Values of volume per atom and net spin moment per atom are given for 7 crystals of space group Fmm2. All were obtained from PBE calculations performed with VASP.

| crystal | volume per atom (Å³) | net moment per atom (μB) |
|---|---|---|
| CoNi3B2 | 8.7 | 0.1 |
| FeNi3B2 | 8.9 | 0.3 |
| FePd3B2 | 11.4 | 0.4 |
| FePt3B2 | 11.8 | 0.4 |
| Cr6Al8In8Ir7 | 17.6 | 0.0 |
| MnIrRuSn7 | 21.4 | 0.0 |
| MnCu2SnSe2S2 | 22.4 | 0.6 |

The 3 crystals in the table that contain iron differ in mean net spin moment per atom from the others: 0.4 μB compared with 0.2 μB. Among the crystals listed, the net spin moment per atom gives no clear indication of the volume per atom.

The volumes here were calculated with PBE, which typically yields values slightly above the measured ones and hence slightly low densities.